### Crystals that contain oxygen: minimum direct gaps

We calculated the minimum direct gaps of 11 crystals that contain oxygen. The method was rev-vdW-DF2, and the runs were done in CP2K. The atoms were not relaxed in these runs. That step had been done before, with PBE. The mean atomic mass needs no calculation of this kind. You can read it off the formula.

```
crystal     structure  minimum direct gap (eV)  mean atomic mass (u)
HfO2           Pca2_1                      4.6                    70
Ba2CdB6O12        R-3                      4.5                    31
Zr3GeO8         I-42m                      4.2                    40
Li2TaNbO6          R3                      4.1                    38
BaSrHf2O6      P4/mmm                      3.7                    68
Mg5ZnO6          P2/m                      3.6                    24
ScTaPb2O6        Amm2                      2.9                    74
Sr2ZrSnO6      P4/mbm                      2.7                    48
KLiTa2O6           R3                      2.6                    50
LiNbO3           R-3c                      2.6                    30
GePbCO6            P2                      1.1                    43
```

Does the mean atomic mass follow the minimum direct gap? In this table, not in any clear way. HfO2 has the largest minimum direct gap here, 4.6 eV. GePbCO6 has the smallest, 1.1 eV.